Table of volume per atom and shear modulus for crystals of space group Cm that contain selenium

I calculated the volume per atom and shear modulus of 10 crystals of space group Cm that contain selenium with Stillinger-Weber, using LAMMPS, and collected the results in the table below. Unlike the other columns, the mean atomic mass needs no calculation beyond the formula.

| crystal | volume per atom (Å³) | shear modulus (GPa) | mean atomic mass (u) |
|---|---|---|---|
| Zn4TeSe2S | 23.584 | 33.79 | 72.39 |
| Zn3HgTeSe3 | 25.440 | 27.44 | 95.16 |
| Cd3TeSeS | 28.607 | 28.69 | 95.98 |
| Zn3CdTeSe2S | 24.665 | 32.00 | 78.27 |
| Zn2TeSe | 25.639 | 31.46 | 84.33 |
| Cd4TeSe2S | 28.385 | 29.21 | 95.91 |
| Zn4CdTe2Se2S | 25.376 | 32.29 | 81.91 |
| Zn4TeSe3 | 24.299 | 32.65 | 78.25 |
| Hg4TeSe2S | 28.607 | 18.08 | 140.00 |
| Zn3HgTe3Se | 28.161 | 21.40 | 107.31 |

The shear modulus ranges from 18.08 GPa for Hg4TeSe2S up to 33.79 GPa for Zn4TeSe2S. As a rule, the mean atomic mass is lower where the shear modulus is higher, though not in every case.

Cd3TeSeS has a higher shear modulus than Zn3HgTeSe3 (28.69 GPa against 27.44 GPa), yet its mean atomic mass is higher (95.98 u against 95.16 u). Along Zn4TeSe2S 33.79 GPa, Cd4TeSe2S 29.21 GPa, Hg4TeSe2S 18.08 GPa, only one element changes, down a group, and each step lowers the shear modulus.